# Calculated net spin moment per atom and volume per atom of crystals of space group Pmmm that contain nickel

Listed below are the net spin moment per atom and volume per atom of 10 crystals of space group Pmmm that contain nickel, as calculated with PBEsol in the unnamed code. Mean atomic masses are derived from the formulas and do not come from the calculations.

```
crystal      net moment per atom (μB)  mean atomic mass (u)  volume per atom (Å³)
MnFe2Co4Ni5                       1.3                 57.99                 10.56
Fe3CoNi8                          1.2                 58.00                 10.59
MnFeNi2                           0.0                 57.04                 10.83
MnFe2Co3Ni2                       1.7                 57.60                 10.83
Fe2Ni3Ru3                         0.8                 73.87                 11.74
Fe2Ni4PdPt                        1.1                 81.00                 11.88
MnNi2Pd                           0.0                 69.69                 11.89
MnFe2Ni5Pd4                       1.2                 73.81                 12.28
AlFeNiIr                          0.9                 83.44                 12.41
MnAlNiAu                          0.8                 84.40                 13.35
```

At the top end of the volume per atom range stands MnAlNiAu with 13.35 Å³. The bottom end is MnFe2Co4Ni5 with 10.56 Å³. A higher mean atomic mass usually goes with a larger volume per atom in this table, with some exceptions. For MnFe2Co4Ni5 and MnFeNi2 the tendency is reversed: mean atomic mass 57.99 u against 57.04 u, volume per atom 10.56 Å³ against 10.83 Å³, so MnFe2Co4Ni5 has the higher mean atomic mass but the smaller volume per atom. Of the entries, 3 contain cobalt. Their mean volume per atom is 10.66 Å³, while the remaining crystals average 12.05 Å³.